**Effective hole mass and band gap of crystals that contain magnesium**

We calculated the effective hole mass and band gap of 12 crystals that contain magnesium with LDA, using GPAW 26.7.0. The results are collected in the table. We did not relax the structures again. They had been relaxed earlier with PBE. We did not compute the mean atomic mass. It was obtained from the chemical formula.

| crystal | hole mass (mₑ) | band gap (eV) | mean atomic mass (u) |
|---|---|---|---|
| MgHfTa2O8 (P2) | 2.2 | 3.6 | 57.7 |
| MgS (P6_3mc) | 0.7 | 3.1 | 28.2 |
| Mg2ZnO3 (P-3m1) | 1.1 | 2.9 | 27.0 |
| MgZnO2 (R-3m) | 1.1 | 2.4 | 30.4 |
| MgZnGe2O4 (Pm) | 1.6 | 2.1 | 37.4 |
| Mg3Se2S (P-6m2) | 0.6 | 1.6 | 43.8 |
| MgAlInS4 (Imma) | 0.8 | 1.5 | 42.0 |
| Mg2AlIn3S8 (R-3m) | 0.7 | 1.4 | 48.3 |
| MgGeP2 (I-42d) | 0.2 | 1.4 | 39.7 |
| LaMgTlMoO6 (F-43m) | 1.0 | 1.1 | 56.0 |
| MgSnP2 (I-42d) | 0.2 | 1.0 | 51.2 |
| Mg4Zn4Te5Se3 (Pm) | 0.3 | 1.0 | 77.1 |

There was a general trend in the table for the band gap to be larger when the effective hole mass was larger. An exception to this was found in LaMgTlMoO6 compared with Mg3Se2S: 1.0 mₑ against 0.6 mₑ for the effective hole mass, which is larger for LaMgTlMoO6, but 1.1 eV against 1.6 eV for the band gap, which is smaller for LaMgTlMoO6.

Band gaps calculated with LDA are usually smaller than measured ones. It was not shown by these calculations that all the crystals can be made. Some of them are only on paper.